Calculated density and lattice parameter a of crystals of the CsCl type

For 10 crystals of the CsCl type, we calculated density and lattice parameter a with WC, using ABINIT. The results are given in the following table. The mean atomic mass requires no calculation of the crystal. It is obtained from the formula alone.

<table>
<tr><th>crystal</th><th>mean atomic mass (u)</th><th>density (g/cm³)</th><th>a (Å)</th></tr>
<tr><td>AgPt</td><td>151.48</td><td>15.77</td><td>3.17</td></tr>
<tr><td>YTl</td><td>146.64</td><td>9.34</td><td>3.74</td></tr>
<tr><td>HfRu</td><td>139.78</td><td>13.98</td><td>3.21</td></tr>
<tr><td>AlPt</td><td>111.03</td><td>12.78</td><td>3.07</td></tr>
<tr><td>TaRu</td><td>141.01</td><td>15.02</td><td>3.15</td></tr>
<tr><td>CsAu</td><td>164.94</td><td>7.68</td><td>4.15</td></tr>
<tr><td>ZrRu</td><td>96.15</td><td>9.40</td><td>3.24</td></tr>
<tr><td>NbRu</td><td>96.99</td><td>10.35</td><td>3.15</td></tr>
<tr><td>YHg</td><td>144.75</td><td>9.74</td><td>3.67</td></tr>
<tr><td>YZn</td><td>77.14</td><td>5.86</td><td>3.52</td></tr>
</table>

At the upper end of the lattice parameter a column stands CsAu with 4.15 Å. At the lower end stands AlPt with 3.07 Å. The lattice parameter a and the density tend to move in opposite directions: a larger lattice parameter a usually comes with a lower density. An exception is found in AgPt and AlPt. The lattice parameter a is 3.17 Å for AgPt and 3.07 Å for AlPt, so AgPt has the larger lattice parameter a, while its density, 15.77 g/cm³, is higher than that of AlPt, 12.78 g/cm³.